The following table gives the calculated change in volume per atom, distance to the site's neighbours and substitution energy of 19 arsenic-doped crystals. The calculations were carried out with PET-OMat-S+D3(BJ) in UPET.

| crystal | crystal structure | defect | change in volume (%) | mean distance to neighbours (Å) | substitution energy (eV) |
|---|---|---|---|---|---|
| GaInSbP | P3m1 | As-doped, cell of 32 atoms | 0.76 | 2.59 | 0.07 |
| InP | zinc blende | As-doped, cell of 32 atoms | 0.71 | 2.62 | 0.08 |
| AlGa4P5 | R3m | As-doped, cell of 30 atoms | 0.81 | 2.43 | 0.35 |
| Sb2Te2S | R3m | As-doped, cell of 35 atoms | -1.55 | 2.99 | 0.53 |
| Ti2PdPtSi2 | Pmn2_1 | As-doped, cell of 24 atoms | 0.80 | 2.60 | 0.64 |
| ZnSe2 | Pa-3 | As-doped, cell of 24 atoms | -0.19 | 2.50 | 0.82 |
| Mo4TeSe4S3 | Cm | As-doped, cell of 24 atoms | -0.60 | 2.56 | 1.09 |
| WSe2 | P6_3/mmc | As-doped, +2.4% biaxial strain in the (0001) plane, cell of 24 atoms | -0.20 | 2.57 | 1.12 |
| MoSeS | P-6m2 | As-doped, cell of 24 atoms | -0.51 | 2.56 | 1.14 |
| Mo2Se3S | Pmn2_1 | As-doped, cell of 24 atoms | -0.66 | 2.56 | 1.15 |
| GaSe | R3m | As-doped, cell of 28 atoms | -0.64 | 2.43 | 1.25 |
| Ga4SeS3 | P3m1 | As-doped, −2.4% biaxial strain in the (0001) plane, cell of 32 atoms | -0.05 | 2.42 | 1.56 |
| In2SeS | Pm | As-doped, cell of 32 atoms | 0.57 | 2.61 | 1.59 |
| Si4SnC5 | I-4m2 | As-doped, cell of 50 atoms | 2.69 | 2.23 | 1.99 |
| CdS | wurtzite | As-doped, cell of 36 atoms | 0.91 | 2.55 | 2.22 |
| ZrHf2Se4S2 | Cm | As-doped, cell of 27 atoms | -0.02 | 2.65 | 2.54 |
| ZrHfS4 | P-3m1 | As-doped, cell of 24 atoms | 0.15 | 2.69 | 2.82 |
| Hf2SeS3 | P3m1 | As-doped, cell of 24 atoms | 0.19 | 2.68 | 2.86 |
| Hf2PtS6 | P-3m1 | As-doped, cell of 36 atoms | -0.20 | 2.65 | 2.88 |

Of all entries, the change in volume per atom of As-doped Si4SnC5 is the largest, with 2.69 %. The change in volume per atom of As-doped Sb2Te2S is the smallest, with -1.55 %. When the entries are compared, no systematic connection is found between the change in volume per atom and the distance to the site's neighbours. A mean change in volume per atom of -0.59 % is obtained for the 3 crystals that contain molybdenum, as compared with 0.30 % for the others. The defect energies refer to neutral defects, with atoms exchanged with the pure elements.